Each of the 14 crystals of space group R3 below is given with its elastic constant C13, elastic constant C44, Debye temperature and elastic constant C33. These were calculated with MACE-MPA-0 in MACE 0.3.16.

\begin{tabular}{lrrrr}
\hline
crystal & C13 (GPa) & C44 (GPa) & elastic Debye temperature (K) & C33 (GPa) \\
\hline
Al3GaSe6 & 36.2 & 19.43 & 274.83 & 114.98 \\
LiPb2BiO6 & 41.9 & 37.22 & 289.33 & 116.05 \\
MgTeO & 44.1 & 15.76 & 185.46 & 60.30 \\
La5ScO9 & 49.6 & 48.86 & 291.80 & 100.50 \\
Al3GaS6 & 53.4 & 31.35 & 448.46 & 162.53 \\
FeRuBi2O6 & 69.6 & 45.59 & 306.80 & 122.85 \\
ScGa2BiO6 & 72.1 & 51.83 & 421.03 & 183.87 \\
NaTa2AgO6 & 87.2 & 56.95 & 427.28 & 213.80 \\
Sc2TiBiO6 & 91.3 & 49.39 & 418.49 & 181.38 \\
AlCuSn2O6 & 99.0 & 54.45 & 479.55 & 228.60 \\
AlIn3O6 & 100.5 & 71.91 & 495.79 & 234.32 \\
Pd3PtSi4 & 110.1 & 16.49 & 175.24 & 185.57 \\
Al3GaO6 & 117.7 & 116.55 & 845.45 & 398.68 \\
TaWMoN3 & 268.3 & 175.83 & 563.95 & 809.66 \\
\hline
\end{tabular}

In general, the higher the Debye temperature, the higher the elastic constant C44. An exception is Al3GaS6. It has a higher Debye temperature than La5ScO9 (448.46 K and 291.80 K), yet a lower elastic constant C44 (31.35 GPa and 48.86 GPa). The 5 crystals that contain aluminium have a mean Debye temperature of 508.82 K. The rest average 342.15 K.